The numbers below are calculated, not measured: volume per atom, density and c/a ratio for 9 crystals that contain ruthenium, obtained with PBEsol in the unnamed code. Keep in mind that the mean atomic mass comes from the formula, not from the calculations.

| crystal | structure | volume per atom (Å³) | density (g/cm³) | mean atomic mass (u) | c/a |
|---|---|---|---|---|---|
| RuBr3 | P6_3/mcm | 26.8 | 5.3 | 85.2 | 0.89 |
| LaRu2P2 | I4/mmm | 17.1 | 7.8 | 80.6 | 2.64 |
| ZrRuAs | P-62m | 16.1 | 9.2 | 89.1 | 0.59 |
| RuS2 | CdCl2 type | 15.9 | 5.7 | 55.1 | 4.82 |
| YRu3Si2 | P6/mmm | 15.7 | 7.9 | 74.7 | 0.66 |
| TaRu | P4/mmm | 15.5 | 15.1 | 141.0 | 1.12 |
| NbRu | P4/mmm | 15.5 | 10.4 | 97.0 | 1.12 |
| SrRuO3 | I4/mcm | 11.9 | 6.6 | 47.3 | 1.44 |
| RuO2 | rutile | 10.3 | 7.2 | 44.4 | 0.69 |

Looking down the columns, crystals with a higher mean atomic mass usually also show a higher density. Compare RuBr3 with RuO2. Although RuBr3 has the higher mean atomic mass, 85.2 u against 44.4 u, its density of 5.3 g/cm³ is lower than that of RuO2, 7.2 g/cm³. The atoms of RuBr3 are heavier than those of RuO2, yet RuBr3 is the less dense of the two. The reason is that they take up more room: 26.8 Å³ per atom against 10.3 Å³. The highest density in the table belongs to TaRu (15.1 g/cm³). The lowest belongs to RuBr3 (5.3 g/cm³).